### Calculated elastic constant C12 and elastic constant C33 for crystals that contain copper

Each row is one of 11 crystals that contain copper. The columns give the elastic constant C12 and elastic constant C33. These are calculated values (PET-MAD-S 1.6, UPET 0.3.1).

| crystal | C12 (GPa) | C33 (GPa) |
|---|---|---|
| LiCuIBr (P3m1) | 29.3 | 41.5 |
| Li2AlCuAs2 (R3m) | 34.6 | 41.7 |
| Al2CuAgS4 (I-4) | 62.8 | 93.4 |
| Mg2Cu5 (I4/mmm) | 87.7 | 100.4 |
| InCuAg2 (I-4m2) | 84.3 | 104.6 |
| ZnCu2SiS4 (I-4) | 65.7 | 106.7 |
| ZrCuH6 (R-3m) | 82.5 | 128.0 |
| Cu2SeS (P3m1) | 71.2 | 130.8 |
| MgV3Cu3Pd (P4mm) | 112.0 | 145.7 |
| ScCu2IN2 (P-6m2) | 102.2 | 185.0 |
| Al2CuPt (P3m1) | 85.5 | 264.9 |

As a rule, a higher elastic constant C33 comes with a higher elastic constant C12. There may be exceptions. Compare Cu2SeS (elastic constant C33 130.8 GPa, elastic constant C12 71.2 GPa) with Mg2Cu5 (elastic constant C33 100.4 GPa, elastic constant C12 87.7 GPa). Cu2SeS has the higher elastic constant C33, yet the lower elastic constant C12. Al2CuPt and MgV3Cu3Pd are also an exception. Al2CuPt has the higher elastic constant C33 (264.9 GPa against 145.7 GPa). But its elastic constant C12 is lower: 85.5 GPa against 112.0 GPa.